## Minimum direct gaps for a set of crystals of three elements

We calculated minimum direct gaps for 11 crystals of three elements. The method was LDA, and the program was FLEUR MaX-R8.1. Before these calculations, the structures had been relaxed with HSE06. The formula of each crystal fixes its mean atomic mass. The calculations play no part in it.

```
crystal           mean atomic mass (u)  minimum direct gap (eV)
Ca2GeO4 (I4/mmm)                    31                      3.8
Mg2SeS (P-4m2)                      40                      2.6
NaNbO3 (P4mm)                       33                      2.6
HfTiO4 (I4_1md)                     48                      2.5
KTlO (C2/m)                         86                      1.6
ZnGeP2 (I-42d)                      50                      1.2
AgGaS2 (P3m1)                       60                      1.0
GaCuS2 (I-42d)                      49                      0.7
CdGeP2 (I-42d)                      62                      0.6
B2SbAs (Cm)                         55                      0.6
GaAlSb2 (P3m1)                      85                      0.1
```

Of all entries, Ca2GeO4 has the largest minimum direct gap (3.8 eV). GaAlSb2 has the smallest (0.1 eV). Where the minimum direct gap is larger, the mean atomic mass is usually lower. The tendency does not hold for KTlO and B2SbAs. KTlO has a larger minimum direct gap (1.6 eV vs. 0.6 eV). Its mean atomic mass is nonetheless higher (86 u vs. 55 u). The mean minimum direct gap is 2.6 eV among the 4 crystals that contain oxygen. It is 1.0 eV among the others.